**Calculated formation energy, band gap, effective electron mass and mean nearest-neighbour distance of crystals of space group P3m1 that contain sulfur**

The following table summarises calculated formation energy, band gap, effective electron mass and mean nearest-neighbour distance for 15 crystals of space group P3m1 that contain sulfur, obtained with r2SCAN in VASP.

\begin{tabular}{lrrrr}
\hline
crystal & formation energy (eV/atom) & band gap (eV) & electron mass (mₑ) & mean nearest-neighbour distance (Å) \\
\hline
LiYSO & -2.56 & 2.55 & 0.8 & 2.17 \\
SrHfS3 & -1.84 & 1.51 & 0.9 & 2.64 \\
CaHfS3 & -1.81 & 1.37 & 1.0 & 2.62 \\
BaHfS3 & -1.80 & 1.68 & 0.9 & 2.67 \\
Mg6TeSe3S2 & -1.43 & 1.98 & 0.2 & 2.53 \\
Mg3TeSeS & -1.36 & 2.11 & 0.3 & 2.56 \\
Mg6Te2Se3S & -1.33 & 2.19 & 0.2 & 2.58 \\
Mg3HgS4 & -1.29 & 1.70 & 0.2 & 2.46 \\
Li4SeS3 & -1.08 & 1.07 & 0.5 & 2.41 \\
MgPbSeS & -0.96 & 1.34 & 0.5 & 2.58 \\
MgCd2Se2S & -0.94 & 0.72 & 0.2 & 2.74 \\
Zn8TeSe3S4 & -0.84 & 0.76 & 0.2 & 2.38 \\
MgCd2SnS4 & -0.82 & 1.27 & 0.8 & 2.54 \\
Zn3Cd3TeS5 & -0.78 & 0.68 & 0.2 & 2.41 \\
Zn5Hg3SeS7 & -0.64 & 0.63 & 0.1 & 2.38 \\
\hline
\end{tabular}

Sorting the crystals by band gap reveals a general tendency for the formation energy to be lower where the band gap is larger. A counterexample is provided by Mg6Te2Se3S, whose band gap of 2.19 eV is larger than the 1.51 eV of SrHfS3, while its formation energy of -1.33 eV/atom is higher than that of SrHfS3, which is -1.84 eV/atom. Likewise, Mg3TeSeS does not follow the tendency when set beside CaHfS3. Its band gap of 2.11 eV is larger than the 1.37 eV of CaHfS3, while its formation energy, at -1.36 eV/atom, is higher than the -1.81 eV/atom of CaHfS3.